# Survey of minimum optical phonon frequency and mean nearest-neighbour distance across crystals of space group I-4m2 that contain oxygen

This section reports calculated minimum optical phonon frequency and mean nearest-neighbour distance for 9 crystals of space group I-4m2 that contain oxygen. All values come from PBEsol calculations carried out in VASP.

| crystal | min. optical phonon at Γ (cm⁻¹) | mean nearest-neighbour distance (Å) |
|---|---|---|
| Si2GeSnO8 | -64.9 | 1.697 |
| HfSi2GeO8 | -68.7 | 1.699 |
| LaNbSi2O8 | 81.5 | 1.745 |
| TiSiO4 | 247.2 | 1.799 |
| HfSiO4 | 162.0 | 1.829 |
| ZrSiO4 | 162.2 | 1.832 |
| Ti2CO2 | 165.9 | 1.873 |
| NbAlO4 | 171.0 | 1.929 |
| HfTiO4 | -101.8 | 1.978 |

No clear relationship between the minimum optical phonon frequency and the mean nearest-neighbour distance emerges from this table. At 247.2 cm⁻¹, the minimum optical phonon frequency of TiSiO4 exceeds that of every other entry, and at -101.8 cm⁻¹, the minimum optical phonon frequency of HfTiO4 is below all the rest.

A negative value in the table below should be read as an imaginary frequency, and it shows that the structure is not stable as it stands.